For 10 crystals that contain nitrogen we calculated the band gaps with LAK, using VASP 6.6.1, and collected the results in the table below. Before these calculations, all structures had been relaxed with PBEsol. The column with the mean atomic mass was not calculated. It is simply worked out from the chemical formula.

<table>
<tr><th>crystal</th><th>band gap (eV)</th><th>mean atomic mass (u)</th></tr>
<tr><td>ZnSiN2 (R3m)</td><td>1.36</td><td>30</td></tr>
<tr><td>MgGeN2 (P3m1)</td><td>0.96</td><td>31</td></tr>
<tr><td>Al2GaInN4 (P3m1)</td><td>2.00</td><td>37</td></tr>
<tr><td>Al3InAsN3 (P3m1)</td><td>0.00</td><td>39</td></tr>
<tr><td>Al3As2N (Imm2)</td><td>0.48</td><td>41</td></tr>
<tr><td>Sr2TiN2Cl2 (I4/mmm)</td><td>0.42</td><td>46</td></tr>
<tr><td>GeSnN2 (I-42d)</td><td>0.30</td><td>55</td></tr>
<tr><td>WMoN2 (Pmm2)</td><td>0.00</td><td>77</td></tr>
<tr><td>Ta3CN2 (P-3m1)</td><td>0.00</td><td>97</td></tr>
<tr><td>TaW2N3 (P-6m2)</td><td>0.00</td><td>98</td></tr>
</table>

Across the table, a larger band gap tends to go with a lower mean atomic mass. GeSnN2 and Al3InAsN3 are an example where the tendency fails: the band gap of GeSnN2 is larger (0.30 eV against 0.00 eV), and still its mean atomic mass, 55 u, is higher than the 39 u found for Al3InAsN3.

Keep in mind that these calculations say nothing about whether each crystal can be made. Some have never been made and exist only on paper.